# Data set of crystals that contain vanadium: densities of states near the Fermi level

The densities of states near the Fermi level listed here for 20 crystals that contain vanadium are calculated values. We obtained them with WC in GPAW. The atomic positions and cell shapes were taken from a prior relaxation with PBEsol. The mean atomic mass is included for reference. It follows from the formula and involves no calculation of the crystal.

```
crystal   structure  mean atomic mass (u)  DOS within 0.2 eV of the Fermi level (states/eV per atom)
VPb2SbO6       Amm2                  68.3                                                      0.294
VZn4N4        P-43m                  40.9                                                      0.370
Ta2VC3        P-3m1                  74.8                                                      0.403
ScVGe4         F222                  64.4                                                      0.427
VAgSeO         Pmm2                  63.4                                                      0.469
TaVS5            Pm                  56.0                                                      0.479
VO2        P4_2/mnm                  27.6                                                      0.495
TaVC2        P4/mmm                  64.0                                                      0.498
HfV2N3       I4/mmm                  53.7                                                      0.600
VP        NiAs type                  41.0                                                      0.607
HfVSe4         Cmmm                  90.9                                                      0.647
MgVPBr         Pmm2                  46.5                                                      0.665
TiV2N3       I4/mmm                  32.0                                                      0.709
HfV2CN2      I4/mmm                  53.4                                                      0.713
V2Se5        I4/mmm                  71.0                                                      0.742
V4AlGaB4       Cmmm                  34.4                                                      0.931
TaVP2        P4/mmm                  73.5                                                      0.944
VCo2Sn      Heusler                  71.9                                                      1.095
Hf2VCo       P4/mmm                 116.7                                                      1.122
V6NiSn         Pm-3                  60.4                                                      1.714
```

- Of the crystals listed, V6NiSn has the highest density of states near the Fermi level (1.714 states/eV per atom) and VPb2SbO6 the lowest (0.294 states/eV per atom).
- The density of states near the Fermi level and the mean atomic mass do not follow each other in any clear way here.
- With densities of states near the Fermi level of 0.931 states/eV per atom and 0.944 states/eV per atom, V4AlGaB4 and TaVP2 are nearly alike in this respect. Their mean atomic masses, however, are 34.4 u and 73.5 u.
- Of the crystals in the table, 3 contain oxygen. Their density of states near the Fermi level averages 0.419 states/eV per atom, while the other crystals average 0.745 states/eV per atom.